## Calculated maximum atomic spin moment and gap between filled and empty levels of carbon-doped crystals

The maximum atomic spin moment and gap between filled and empty levels of 10 carbon-doped crystals are listed in the table below. All values were calculated at the PBE level with CP2K.

```json
[
  {"crystal": "Pb2TeS", "crystal structure": "R-3m", "defect": "C-doped, −1.5% biaxial strain in the (0001) plane, cell of 28 atoms", "max. spin moment of an atom (μB)": 0.0, "gap between filled and empty levels (eV)": 0.000},
  {"crystal": "WN2", "crystal structure": "Fd-3m", "defect": "C-doped, cell of 24 atoms", "max. spin moment of an atom (μB)": 0.6, "gap between filled and empty levels (eV)": 0.000},
  {"crystal": "Li16Nb2N8O", "crystal structure": "R-3", "defect": "C-doped, cell of 27 atoms", "max. spin moment of an atom (μB)": 0.6, "gap between filled and empty levels (eV)": 0.000},
  {"crystal": "SrMg2N2", "crystal structure": "P-3m1", "defect": "C-doped, cell of 30 atoms", "max. spin moment of an atom (μB)": 0.7, "gap between filled and empty levels (eV)": 0.000},
  {"crystal": "ScGa2N3", "crystal structure": "P6_3mc", "defect": "C-doped, cell of 48 atoms", "max. spin moment of an atom (μB)": 0.7, "gap between filled and empty levels (eV)": 0.251},
  {"crystal": "Si3N4", "crystal structure": "P6_3/m", "defect": "C-doped, cell of 28 atoms", "max. spin moment of an atom (μB)": 0.7, "gap between filled and empty levels (eV)": 0.634},
  {"crystal": "Mg2SiGeN4", "crystal structure": "Pc", "defect": "C-doped, cell of 32 atoms", "max. spin moment of an atom (μB)": 0.8, "gap between filled and empty levels (eV)": 0.624},
  {"crystal": "Ge2SiN4", "crystal structure": "P2_1/m", "defect": "C-doped, cell of 28 atoms", "max. spin moment of an atom (μB)": 0.8, "gap between filled and empty levels (eV)": 0.757},
  {"crystal": "Sn3N4", "crystal structure": "P31c", "defect": "C-doped, cell of 28 atoms", "max. spin moment of an atom (μB)": 0.9, "gap between filled and empty levels (eV)": 0.172},
  {"crystal": "SiGe5N8", "crystal structure": "Pm", "defect": "C-doped, cell of 28 atoms", "max. spin moment of an atom (μB)": 0.9, "gap between filled and empty levels (eV)": 0.787}
]
```

The mean gap between filled and empty levels amounts to 0.701 eV for the 4 crystals that contain silicon and to 0.070 eV for the others. A larger maximum atomic spin moment is generally accompanied by a larger gap between filled and empty levels, although the trend is not strict. This tendency does not hold for C-doped Sn3N4 and C-doped Si3N4. Although C-doped Sn3N4 has the larger maximum atomic spin moment of the two (0.9 μB against 0.7 μB), its gap between filled and empty levels, 0.172 eV, is smaller than that of C-doped Si3N4, 0.634 eV.